Here the calculated outward shift of the neighbours, maximum shift of a host atom and gap between filled and empty levels are shown for 14 tellurium vacancies. The values come from rev-vdW-DF2 calculations carried out in VASP.

```
crystal      crystal structure                                       defect  mean outward shift of neighbours (Å)  max. shift of a host atom (Å)  gap between filled and empty levels (eV)
Te                      P3_221                 Te vacancy, cell of 26 atoms                                  -0.4                          0.414                                     0.000
Ga2TeSe                  P-6m2                 Te vacancy, cell of 31 atoms                                  -0.3                          0.287                                     0.113
GeBiSb3Te7                P3m1   Te vacancy (site 3 of 7), cell of 35 atoms                                  -0.2                          0.179                                     0.163
GeBi2Sb2Te7              P-3m1  Te vacancy (next to 6 Bi), cell of 35 atoms                                  -0.2                          0.160                                     0.036
Sc2Ge2Te5                P-3m1  Te vacancy (next to 6 Ge), cell of 35 atoms                                  -0.2                          0.155                                     0.298
GeSb2Te2Se2                R3m  Te vacancy (next to 6 Sb), cell of 27 atoms                                  -0.2                          0.301                                     0.000
Bi3SbTe4S2                 R3m  Te vacancy (next to 6 Bi), cell of 29 atoms                                  -0.1                          0.343                                     0.249
WMo3Te8                   Pmm2   Te vacancy (site 3 of 4), cell of 23 atoms                                  -0.1                          0.102                                     0.139
WMo3Te4Se4                  Pm   Te vacancy (site 2 of 4), cell of 23 atoms                                  -0.1                          0.098                                     0.068
MoTeSe                  P6_3mc                 Te vacancy, cell of 23 atoms                                  -0.1                          0.089                                     0.179
WMoTe2Se2                 P3m1  Te vacancy (next to 3 Mo), cell of 23 atoms                                  -0.1                          0.088                                     0.000
WMoTe2S2                  P3m1  Te vacancy (next to 3 Mo), cell of 23 atoms                                  -0.1                          0.074                                     0.000
W3MoTe4Se4                P3m1   Te vacancy (site 4 of 4), cell of 35 atoms                                   0.0                          0.029                                     0.000
Mo4Te6SeS                 P3m1   Te vacancy (site 3 of 6), cell of 35 atoms                                   0.0                          0.137                                     0.000
```

In this table, a larger maximum shift of a host atom mostly goes along with a smaller outward shift of the neighbours. One exception is the Te vacancy in Bi3SbTe4S2 compared with the Te vacancy in Sc2Ge2Te5: its maximum shift of a host atom is larger, 0.343 Å against 0.155 Å, but its outward shift of the neighbours of -0.1 Å is larger than the -0.2 Å of the Te vacancy in Sc2Ge2Te5. Looking at the maximum shift of a host atom column, the Te vacancy in Te comes out on top with 0.414 Å and the Te vacancy in W3MoTe4Se4 at the bottom with 0.029 Å.